### Maximum zone-centre phonon frequency without LO shift and density of crystals that contain sulfur

This entry recorded the maximum zone-centre phonon frequency without LO shift and density of 11 crystals that contain sulfur. All values were calculated at the SevenNet-l3i5 level with SevenNet.

| crystal | max. phonon at Γ, no LO shift (cm⁻¹) | density (g/cm³) |
|---|---|---|
| MgAg2SnS4 (Ama2) | 336 | 4.10 |
| Zn2Pb3Se2S3 (R3m) | 269 | 5.51 |
| VAlSi2S2 (P4mm) | 409 | 3.75 |
| Ca4TaPS8 (C2/m) | 379 | 3.31 |
| Ta3S4 (P6_3/m) | 371 | 8.28 |
| SnPbSO2 (Amm2) | 542 | 7.43 |
| LiGaSeS (I2_12_12_1) | 346 | 3.51 |
| Zn7Se5S2 (R3m) | 300 | 4.80 |
| LiGaTeS (P3m1) | 307 | 4.66 |
| VSi2BiS2 (P4mm) | 326 | 5.95 |
| InTlS2 (I4/mcm) | 304 | 5.87 |

In these data, the maximum zone-centre phonon frequency without LO shift did not follow the density in any recognisable way. No crystal in the table exceeded Ta3S4 in density, which came to 8.28 g/cm³, and none fell below Ca4TaPS8, at 3.31 g/cm³.